**Density and lattice parameter a in a set of crystals of space group Pn-3m**

I calculated the density and lattice parameter a of 9 crystals of space group Pn-3m with PBE in CP2K and list the results in the table below. The mean atomic mass is taken from the formula of each crystal and does not come from the computations.

```json
[
  {"crystal": "Li2O", "density (g/cm³)": 1.3, "a (Å)": 4.200, "mean atomic mass (u)": 9.96},
  {"crystal": "Cu2O", "density (g/cm³)": 5.9, "a (Å)": 4.323, "mean atomic mass (u)": 47.70},
  {"crystal": "Ag2O", "density (g/cm³)": 6.8, "a (Å)": 4.838, "mean atomic mass (u)": 77.25},
  {"crystal": "NaLi3O2", "density (g/cm³)": 2.0, "a (Å)": 5.001, "mean atomic mass (u)": 12.63},
  {"crystal": "Na2O", "density (g/cm³)": 1.6, "a (Å)": 5.079, "mean atomic mass (u)": 20.66},
  {"crystal": "In2O", "density (g/cm³)": 5.9, "a (Å)": 5.168, "mean atomic mass (u)": 81.88},
  {"crystal": "Zn3P2", "density (g/cm³)": 4.6, "a (Å)": 5.720, "mean atomic mass (u)": 51.62},
  {"crystal": "Zn3As2", "density (g/cm³)": 5.4, "a (Å)": 5.958, "mean atomic mass (u)": 69.20},
  {"crystal": "Zn3Sb2", "density (g/cm³)": 5.6, "a (Å)": 6.394, "mean atomic mass (u)": 87.93}
]
```

In terms of lattice parameter a, Zn3Sb2 (6.394 Å) and Li2O (4.200 Å) mark the two ends of the set. I observe a tendency for the mean atomic mass to increase along with the lattice parameter a, with some exceptions. An exception is found for NaLi3O2 and Cu2O: the lattice parameter a of NaLi3O2 is larger (5.001 Å against 4.323 Å), yet its mean atomic mass is lower (12.63 u against 47.70 u). I find another exception in Na2O and Ag2O. With 5.079 Å against 4.838 Å, Na2O has the larger lattice parameter a, but its mean atomic mass is lower than that of Ag2O, at 20.66 u compared with 77.25 u. Among the crystals, 6 contain oxygen. Their mean lattice parameter a is 4.768 Å, compared with 6.024 Å for the others.